This table collects maximum shift of a host atom and density of states near the Fermi level for 11 point defects in crystals that contain niobium, all obtained from PBE calculations in VASP.

<table>
<tr><th>crystal</th><th>crystal structure</th><th>defect</th><th>max. shift of a host atom (Å)</th><th>DOS within 0.4 eV of the Fermi level (states/eV per atom)</th></tr>
<tr><td>TaNb2WC2</td><td>P3m1</td><td>C vacancy (next to 3 Nb and 3 W), cell of 23 atoms</td><td>0.041</td><td>0.57</td></tr>
<tr><td>Nb2GaC</td><td>P6_3/mmc</td><td>Ga vacancy, cell of 31 atoms</td><td>0.080</td><td>0.45</td></tr>
<tr><td>HfTi2NbN4</td><td>Pmm2</td><td>Nb vacancy, cell of 31 atoms</td><td>0.100</td><td>0.38</td></tr>
<tr><td>TiTaNbAl9</td><td>Fmm2</td><td>Al vacancy (next to 8 Al, 1 Nb, 2 Ta and 1 Ti), cell of 35 atoms</td><td>0.063</td><td>0.38</td></tr>
<tr><td>NbC</td><td>rock salt</td><td>C vacancy, cell of 31 atoms</td><td>0.116</td><td>0.38</td></tr>
<tr><td>TaNbWP3</td><td>P3m1</td><td>Nb-on-Ta antisite, cell of 24 atoms</td><td>0.004</td><td>0.35</td></tr>
<tr><td>TaNb3C4</td><td>Pm-3m</td><td>Nb vacancy, cell of 31 atoms</td><td>0.066</td><td>0.34</td></tr>
<tr><td>TiNbSi4</td><td>F222</td><td>Ti vacancy, cell of 35 atoms</td><td>0.139</td><td>0.33</td></tr>
<tr><td>ZrNb3B8</td><td>P6/mmm</td><td>B interstitial, cell of 25 atoms</td><td>0.278</td><td>0.30</td></tr>
<tr><td>HfTaNbC3</td><td>I4mm</td><td>Nb vacancy, cell of 29 atoms</td><td>0.140</td><td>0.25</td></tr>
<tr><td>NbN</td><td>Amm2</td><td>Nb vacancy, −0.75% biaxial strain in the (11-20) plane, cell of 31 atoms</td><td>0.147</td><td>0.23</td></tr>
</table>

Of all entries, the B interstitial in ZrNb3B8 has the largest maximum shift of a host atom (0.278 Å). The smallest belongs to the Nb-on-Ta antisite in TaNbWP3 (0.004 Å). Most crystals with a larger maximum shift of a host atom show a lower density of states near the Fermi level. One exception is the Ga vacancy in Nb2GaC against the Nb-on-Ta antisite in TaNbWP3: the Ga vacancy in Nb2GaC has the larger maximum shift of a host atom (0.080 Å against 0.004 Å), yet its density of states near the Fermi level is higher (0.45 states/eV per atom against 0.35 states/eV per atom). For the 5 crystals that contain tantalum, the mean maximum shift of a host atom is 0.063 Å, compared with 0.143 Å for the others.